Calculations with r2SCAN in the unnamed code gave the density and formation energy of 10 crystals of space group C2/m. The table shows the results.

```
crystal,density (g/cm³),formation energy (eV/atom)
MgAl5,2.61,0.018
SiC,3.08,0.216
Ca3Nb2O8,3.80,-3.123
YNbO4,4.45,-3.355
LiInO,4.66,-1.165
Al2InCu3O6,5.70,-1.926
Zr6C5N,6.66,-1.251
GaInAg2O4,7.23,-1.305
MoAs2,8.02,-0.277
GaInAu2O4,10.00,-1.224
```

The lowest formation energy belongs to YNbO4 (-3.355 eV/atom). The highest belongs to SiC (0.216 eV/atom). There is no clear trend between the density and the formation energy among these crystals. Among these crystals, 6 contain oxygen. Their mean formation energy is -2.016 eV/atom. For the rest it is -0.323 eV/atom.